# Calculated density and volume per atom of crystals of space group P3m1 that contain phosphorus

The table below lists the density and volume per atom of 14 crystals of space group P3m1 that contain phosphorus, as calculated with PBEsol in VASP 6.6.1. The column for mean atomic mass is included for comparison. It is fixed by the formula rather than obtained from the calculations.

```
crystal     density (g/cm³)  mean atomic mass (u)  volume per atom (Å³)
Al4Ga2P5N             3.064                 34.69                18.798
AlSbP2                3.461                 52.67                25.270
AlGa2BP4              3.474                 37.64                17.995
Al2Ga2AsP3            3.593                 45.16                20.869
AlGaInP3              3.843                 50.74                21.925
AlGa3As2P2            4.338                 55.99                21.436
Al2BiP                4.756                 73.48                25.653
In2AsP                5.203                 83.88                26.773
BaZn2AsP              5.551                 74.80                22.373
SrCd2SbP              5.861                 93.03                26.360
GaBiAsP               5.921                 96.15                26.967
In2AuP3               6.090                 86.59                23.610
FeMoAsP               7.825                 64.42                13.672
IrPbAsP               8.803                126.33                23.830
```

Looking down the column for density, we find the highest value for IrPbAsP (8.803 g/cm³) and the lowest for Al4Ga2P5N (3.064 g/cm³). On the whole, the mean atomic mass is higher where the density is higher, though the tendency is not without exceptions. Not every pair fits, however. For FeMoAsP and In2AsP the density is 7.825 g/cm³ and 5.203 g/cm³, and the mean atomic mass is 64.42 u and 83.88 u, so the higher density here goes with the lower mean atomic mass. In2AsP is the less dense of the two even though its atoms are heavier. This is because they take up more room, 26.773 Å³ per atom against 13.672 Å³ for FeMoAsP, and density is the mean atomic mass divided by the volume per atom. A similar departure is seen with Al2Ga2AsP3 and AlSbP2. The density of Al2Ga2AsP3 is higher than that of AlSbP2, 3.593 g/cm³ against 3.461 g/cm³, but its mean atomic mass, 45.16 u, is lower than that of AlSbP2, which is 52.67 u. Although the atoms of AlSbP2 are heavier on average than those of Al2Ga2AsP3, AlSbP2 has the lower density. The reason is its larger volume per atom, 25.270 Å³ compared with 20.869 Å³, since density equals mean atomic mass over volume per atom. If we separate the 7 crystals that contain aluminium from the rest, we find a mean density of 3.790 g/cm³ for them and of 6.465 g/cm³ for the others.